# The lattice parameter a, Fermi velocity and density of states near the Fermi level of crystals with the Heusler structure

Using VASP 6.6.1 with rev-vdW-DF2, the lattice parameter a, Fermi velocity and density of states near the Fermi level were calculated for 8 crystals with the Heusler structure, and the results are gathered in the table.

| crystal | a (Å) | mean Fermi velocity (×10⁵ m/s) | DOS within 0.2 eV of the Fermi level (states/eV per atom) |
|---|---|---|---|
| CoRu2Sn | 6.1446 | 1.9 | 1.677 |
| TiInNi2 | 6.0826 | 2.8 | 0.890 |
| TiGaNi2 | 5.8512 | 2.8 | 0.851 |
| TiAlNi2 | 5.8628 | 3.0 | 0.872 |
| TiNi2Sn | 6.0831 | 3.1 | 0.662 |
| TiZnNi2 | 5.8357 | 3.4 | 0.784 |
| FeRu2Sn | 6.1860 | 3.6 | 0.607 |
| LiPd2Sn | 6.3041 | 8.7 | 0.400 |

Of all entries, CoRu2Sn shows the highest density of states near the Fermi level, 1.677 states/eV per atom, and LiPd2Sn the lowest, 0.400 states/eV per atom. In this set the density of states near the Fermi level and the Fermi velocity pull in opposite directions: where the density of states near the Fermi level is higher, the Fermi velocity is mostly lower. Still, there are departures from the trend, such as TiAlNi2 and TiGaNi2. Here TiAlNi2 has the higher density of states near the Fermi level, at 0.872 states/eV per atom against 0.851 states/eV per atom, while its Fermi velocity is higher, at 3.0 ×10⁵ m/s against 2.8 ×10⁵ m/s. Moving one element down its group does not shift the density of states near the Fermi level the same way at every step, as the series TiAlNi2 0.872 states/eV per atom, TiGaNi2 0.851 states/eV per atom, TiInNi2 0.890 states/eV per atom shows.